### Surface energy and mean nearest-neighbour distance for films that contain gallium

Below are the surface energy and mean nearest-neighbour distance of 9 films that contain gallium. All values were calculated at the MACE-MPA-0 level with MACE 0.3.16.

| crystal | crystal structure | film | surface energy (J/m²) | mean nearest-neighbour distance (Å) |
|---|---|---|---|---|
| Ga2CO(11-20) | P3m1 | 9.9 Å | 0.73 | 1.94 |
| GaP(110) | zinc blende | 7.7 Å | 0.72 | 2.35 |
| Al2GaB3N6(10-10) | P31m | 8.6 Å | 0.65 | 1.60 |
| GaAl3As4(11-20) | R3m | 4.0 Å | 0.61 | 2.43 |
| LiGaGe(11-20) | P6_3mc | 10.5 Å | 0.59 | 2.61 |
| GaBiO3(11-20) | R3c | 5.5 Å | 0.54 | 1.96 |
| Al2GaInSb4(010) | Cm | 11.0 Å | 0.47 | 2.68 |
| AlGaInSb3(010) | Imm2 | 8.9 Å | 0.43 | 2.71 |
| GaInAs2(11-20) | P3m1 | 8.4 Å | 0.41 | 2.52 |

Al2GaB3N6(10-10) shows the smallest mean nearest-neighbour distance (1.60 Å), and AlGaInSb3(010) the largest (2.71 Å). There is a general tendency for the mean nearest-neighbour distance to be smaller in crystals whose surface energy is higher, with some departures. This does not hold for GaAl3As4(11-20) and GaBiO3(11-20). Although the surface energy of GaAl3As4(11-20) is higher (0.61 J/m² compared with 0.54 J/m²), its mean nearest-neighbour distance is larger (2.43 Å compared with 1.96 Å).